Crystals of space group I4/mmm and their volume per atom, refractive index and maximum zone-centre phonon frequency without LO shift

This table covers 7 crystals of space group I4/mmm. For each crystal it gives the volume per atom, refractive index and maximum zone-centre phonon frequency without LO shift. The values come from calculations with PBEsol in VASP.

| crystal | volume per atom (Å³) | long-wavelength refractive index | max. phonon at Γ, no LO shift (cm⁻¹) |
|---|---|---|---|
| Na3BrCl2 | 23.3 | 1.641 | 183.59 |
| Ag3Cl2F | 18.4 | 2.296 | 282.67 |
| CsAgO | 26.3 | 2.003 | 502.84 |
| Ba2PbO4 | 17.7 | 2.267 | 557.20 |
| Sr2ZrO4 | 15.3 | 2.065 | 598.65 |
| Li2PdH4 | 9.0 | 2.272 | 1902.00 |
| K2PtH4 | 17.8 | 1.720 | 2059.71 |

- Crystals with a larger volume per atom mostly have a lower maximum zone-centre phonon frequency without LO shift.
- The tendency does not hold for K2PtH4 and Sr2ZrO4. The volume per atom of K2PtH4 is 17.8 Å³, that of Sr2ZrO4 is 15.3 Å³. The maximum zone-centre phonon frequency without LO shift of K2PtH4 is 2059.71 cm⁻¹, that of Sr2ZrO4 is 598.65 cm⁻¹, so it is higher for K2PtH4.
- The maximum zone-centre phonon frequency without LO shift ranges from 183.59 cm⁻¹ for Na3BrCl2 to 2059.71 cm⁻¹ for K2PtH4.